**Maximum atomic spin moment and mean nearest-neighbour distance for a set of crystals that contain niobium**

The table below lists the maximum atomic spin moment and mean nearest-neighbour distance of 6 crystals that contain niobium, calculated with optB88-vdW in SIESTA 5.4.2.

| crystal | structure | max. spin moment of an atom (μB) | mean nearest-neighbour distance (Å) |
|---|---|---|---|
| TiTaNbVO8 | Pmm2 | 1.66 | 1.8845 |
| TiNbV2O8 | Immm | 1.31 | 1.9637 |
| Ti2NbMoO8 | C2/m | 1.33 | 1.9893 |
| Hf2TiNbO8 | Cmm2 | 0.43 | 2.0270 |
| TaNbV2O8 | C2/m | 1.64 | 1.9984 |
| Ti2TaNbO8 | Immm | 0.25 | 2.0039 |

The largest maximum atomic spin moment in the table belongs to TiTaNbVO8, at 1.66 μB, while the smallest is that of Ti2TaNbO8, at 0.25 μB. In most cases, a larger maximum atomic spin moment is accompanied by a smaller mean nearest-neighbour distance. TaNbV2O8 departs from this tendency: its maximum atomic spin moment is larger than that of TiNbV2O8 (1.64 μB against 1.31 μB), yet its mean nearest-neighbour distance is larger (1.9984 Å against 1.9637 Å). The mean maximum atomic spin moment is 1.54 μB for the 3 crystals that contain vanadium and 0.67 μB for those that do not.